Calculated minimum direct gap, surface energy and mean nearest-neighbour distance for films with (010) faces

The table below lists the minimum direct gap, surface energy and mean nearest-neighbour distance of 10 films with (010) faces, all calculated with r2SCAN in VASP.

```
crystal        crystal structure    film  minimum direct gap (eV)  surface energy (J/m²)  mean nearest-neighbour distance (Å)
KClO3(010)                P2_1/m  11.2 Å                    5.736                   0.24                                1.732
Zn5HgTe6(010)                 Cm   6.5 Å                    2.016                   0.33                                2.623
Al2BAs3(010)                Imm2   5.7 Å                    0.618                   1.15                                2.250
Sr3P4(010)                  Fdd2  12.9 Å                    1.132                   0.60                                2.582
TaNbAsP(010)                Imm2   3.4 Å                    0.169                   1.87                                2.442
SiGeO4(010)                 Cmmm   6.1 Å                    3.230                   1.03                                1.771
ZnCdSe2(010)              Pmc2_1   7.2 Å                    2.046                   0.35                                2.496
LaCO(010)                   C2/m   4.0 Å                    4.078                   0.82                                1.902
Ta2O5(010)                  Cmmm  19.7 Å                    2.389                   0.79                                1.933
LiInSe2(010)              Pna2_1  12.6 Å                    2.308                   0.43                                2.533
```

The mean nearest-neighbour distance is largest for Zn5HgTe6(010) (2.623 Å) and smallest for KClO3(010) (1.732 Å). The mean nearest-neighbour distance and the minimum direct gap mostly move in opposite directions here, with a larger mean nearest-neighbour distance usually meaning a smaller minimum direct gap. The tendency does not hold for Zn5HgTe6(010) and TaNbAsP(010). Although Zn5HgTe6(010) has a larger mean nearest-neighbour distance (2.623 Å against 2.442 Å), its minimum direct gap (2.016 eV) is larger than that of TaNbAsP(010) (0.169 eV). Likewise, LiInSe2(010) has a larger mean nearest-neighbour distance than Al2BAs3(010) (2.533 Å and 2.250 Å), but the minimum direct gap of LiInSe2(010) is larger than that of Al2BAs3(010), with 2.308 eV against 0.618 eV.